# Calculated change in volume per atom, substitution energy and distance to the site's neighbours of point defects in crystals that contain arsenic

For each of 8 point defects in crystals that contain arsenic, the table gives the change in volume per atom, substitution energy and distance to the site's neighbours, computed with PET-MAD-S 1.6 using the UPET code.

```
crystal      crystal structure                      defect  change in volume (%)  substitution energy (eV)  mean distance to neighbours (Å)
ZnGeAs2                  I-42d  Ga-doped, cell of 40 atoms                 -0.20                      -0.5                             2.45
SrCu4As2                  R-3m  Se-doped, cell of 28 atoms                  0.54                      -0.2                             2.51
In2CuAsSe2               I-4m2  Br-doped, cell of 30 atoms                  1.64                       0.2                             2.89
GaInAsP                     Pm  Sb-doped, cell of 24 atoms                  1.86                       0.5                             2.69
AlIn5Sb4As2               P3m1  Si-doped, cell of 48 atoms                 -1.06                       0.9                             2.57
In8As5N3                 I-4m2  Sb-doped, cell of 32 atoms                  1.57                       1.0                             2.70
AlAs                 NiAs type  Ge-doped, cell of 48 atoms                  0.47                       1.3                             2.68
ZnSiAs2                    R3m  Sb-doped, cell of 28 atoms                  4.32                       2.6                             2.71
```

As a loose trend, the distance to the site's neighbours is larger in those crystals whose change in volume per atom is larger. The comparison of Ga-doped ZnGeAs2 with Si-doped AlIn5Sb4As2 goes against the trend. With -0.20 % to -1.06 %, Ga-doped ZnGeAs2 has the larger change in volume per atom, but with 2.45 Å to 2.57 Å, its distance to the site's neighbours is the smaller of the two. No crystal in the table has a change in volume per atom above that of Sb-doped ZnSiAs2, which comes to 4.32 %, and none falls below that of Si-doped AlIn5Sb4As2, at -1.06 %. All defects considered are neutral. Their energies are given for atoms swapped with the pure elements.